# Calculated density of states near the Fermi level and distance to the site's neighbours for point defects in crystals that contain nickel

Here you will find 15 point defects in crystals that contain nickel, each with its density of states near the Fermi level and distance to the site's neighbours as calculated in VASP 6.6.1 at the LAK level.

```
crystal    crystal structure                                         defect  DOS within 0.4 eV of the Fermi level (states/eV per atom)  mean distance to neighbours (Å)
Ni3W2Si             P6_3/mmc                                         25% Nb                                                       0.95                           2.8266
AlNiCuAg               F-43m                     Pb-doped, cell of 32 atoms                                                       0.41                           2.7816
FeNiPdPt                Pmmm                                         25% Ge                                                       0.68                           2.7655
TiAl3NiPt               Amm2                                         25% Mg                                                       0.48                           2.7586
Al6NiRu                P-6m2                     Ag-doped, cell of 32 atoms                                                       0.30                           2.7274
NiPdSiGe                Pmm2                                         25% Cu                                                       0.35                           2.6946
Ta2Ni                 I4/mcm                                         25% Co                                                       0.82                           2.6071
NiSi2               fluorite                                       12.5% Bi                                                       0.34                           2.6056
FeNiAs4                 R-3m                     Ru-doped, cell of 24 atoms                                                       0.51                           2.5775
NiPt4Si5                P3m1                                         20% Al                                                       0.34                           2.5208
NiSi                   P2_13                                         25% Ge                                                       0.36                           2.4691
Ni3Sn2Sb2               C2/m  25% Si, −1% biaxial strain in the (001) plane                                                       0.36                           2.4661
CoNi3Si8                Pmmm                     Cu-doped, cell of 24 atoms                                                       0.22                           2.3896
Co3NiSi8               Pm-3m                                       12.5% As                                                       0.24                           2.3604
CoNiSi4                 Pmmn                     Fe-doped, cell of 24 atoms                                                       0.22                           2.3060
```

Take Ta2Ni with 25% Co and NiSi2 with 12.5% Bi: their distance to the site's neighbours hardly differs (2.6071 Å versus 2.6056 Å), yet their density of states near the Fermi level is 0.82 states/eV per atom and 0.34 states/eV per atom. A larger distance to the site's neighbours tends to come with a higher density of states near the Fermi level in this table. It does not hold for Ag-doped Al6NiRu and NiSi with 25% Ge. Here the crystal with the larger distance to the site's neighbours, Ag-doped Al6NiRu (2.7274 Å against 2.4691 Å), is also the one whose density of states near the Fermi level is lower (0.30 states/eV per atom against 0.36 states/eV per atom). Splitting the table helps here: 3 crystals contain cobalt, with a mean density of states near the Fermi level of 0.23 states/eV per atom, against 0.49 states/eV per atom for the others.